Each row of the table is one of 15 crystals of two elements. The columns give the density, elastic constant C11 and elastic constant C12 from PET-MAD-S 1.6 calculations. UPET was used for all of them.

| crystal | density (g/cm³) | C11 (GPa) | C12 (GPa) |
|---|---|---|---|
| Li3Zn (Fm-3m) | 2.2 | 25.1 | 22 |
| CdSe (P3_221) | 6.2 | 64.9 | 26 |
| Ge2Pb (P-6m2) | 6.7 | 81.3 | 35 |
| GePb2 (fluorite) | 8.8 | 50.8 | 37 |
| Si2C (P-3m1) | 2.9 | 210.6 | 38 |
| ThZn2 (P6/mmm) | 9.3 | 137.6 | 41 |
| LaHg (CsCl type) | 9.5 | 59.9 | 46 |
| NbC (rock salt) | 7.6 | 495.4 | 72 |
| MoO3 (P6/mmm) | 4.0 | 339.4 | 83 |
| HfOs (CsCl type) | 17.9 | 406.5 | 98 |
| MoB2 (P6_3/mmc) | 7.1 | 502.1 | 101 |
| Cu3Au (Cu3Au type) | 12.3 | 170.5 | 112 |
| ZrC (zinc blende) | 5.2 | 194.4 | 130 |
| TaN (P-62m) | 14.1 | 492.6 | 211 |
| Ru2W (cubic Laves) | 14.5 | 463.9 | 236 |

A higher elastic constant C11 usually means a higher elastic constant C12 in this table. The link is a tendency, not an exact one. One exception is NbC against ZrC. NbC has the higher elastic constant C11 (495.4 GPa against 194.4 GPa). Yet its elastic constant C12 is lower: 72 GPa against 130 GPa. Likewise, compare MoO3 with Cu3Au. The elastic constant C11 of MoO3 is 339.4 GPa, and that of Cu3Au is 170.5 GPa. The higher elastic constant C11 belongs to MoO3. The elastic constant C12 of MoO3 is nevertheless lower, with 83 GPa against 112 GPa.